## Computed volume per atom, density and formation energy of crystals that contain selenium

For 9 crystals that contain selenium, the volume per atom, density and formation energy given here come from PBE+D3(BJ) calculations run in GPAW.

```
crystal        structure  volume per atom (Å³)  density (g/cm³)  formation energy (eV/atom)
P4Se3S3               Cm                19.854             3.82                     -0.0673
TaSn2Te3Se3         P3m1                26.105             7.34                     -0.2822
Ti2TeSe3            P3m1                22.204             5.74                     -0.8918
CuSe           NiAs type                16.501             7.17                     -0.0609
Mo2Se3S             C2/m                19.110             6.67                     -0.7647
ZrPtTe2Se2            Pm                23.943             8.08                     -0.7241
GaSe         zinc blende                28.382             4.35                     -0.1915
TiSn2Se6            C2/m                23.928             5.85                     -0.5677
Hf2Sn2Se3S5           Cm                23.424             5.86                     -0.9766
```

Sorting by density does not bring the formation energies into any clear order. The density barely separates TiSn2Se6 (5.85 g/cm³) from Hf2Sn2Se3S5 (5.86 g/cm³). The formation energy does: -0.5677 eV/atom against -0.9766 eV/atom. The formation energy of CuSe, -0.0609 eV/atom, is the highest formation energy listed, while that of Hf2Sn2Se3S5, -0.9766 eV/atom, is the lowest formation energy.